Comparing crystals that contain vanadium by density and maximum zone-centre phonon frequency without LO shift

In this example, UPET and PET-OMat-S were used to calculate the density and maximum zone-centre phonon frequency without LO shift for 9 crystals that contain vanadium, and the results are collected in the table below.

| crystal | structure | density (g/cm³) | max. phonon at Γ, no LO shift (cm⁻¹) |
|---|---|---|---|
| V2FeAu | P4/mmm | 10.51 | 256 |
| YVAs4 | Pmn2_1 | 6.43 | 257 |
| VRe3 | Cmmm | 17.21 | 260 |
| V2Ni9W | R3m | 9.83 | 276 |
| ZrHfV2N4 | Cmmm | 8.34 | 657 |
| Hf2TiVO8 | Pmm2 | 6.26 | 679 |
| ZrHfV2O8 | P422 | 6.50 | 727 |
| La2V2O9 | C2/m | 4.88 | 764 |
| Sr2VGaN4 | P4mm | 5.10 | 867 |

As a general pattern, the density tends to be lower where the maximum zone-centre phonon frequency without LO shift is higher. Some crystals may not follow it. Not every pair follows it. Compare V2Ni9W and YVAs4: the maximum zone-centre phonon frequency without LO shift of V2Ni9W is 276 cm⁻¹, that of YVAs4 is 257 cm⁻¹, but for the density we find 9.83 g/cm³ for V2Ni9W and 6.43 g/cm³ for YVAs4, so the density of V2Ni9W is higher.

Even with almost the same maximum zone-centre phonon frequency without LO shift, 257 cm⁻¹ for YVAs4 and 260 cm⁻¹ for VRe3, these two crystals differ clearly in density, at 6.43 g/cm³ and 17.21 g/cm³. The 3 crystals that contain oxygen have a mean density of 5.88 g/cm³. For the others, the mean is 9.57 g/cm³. A quick scan shows that the density ranges from 4.88 g/cm³ for La2V2O9 up to 17.21 g/cm³ for VRe3.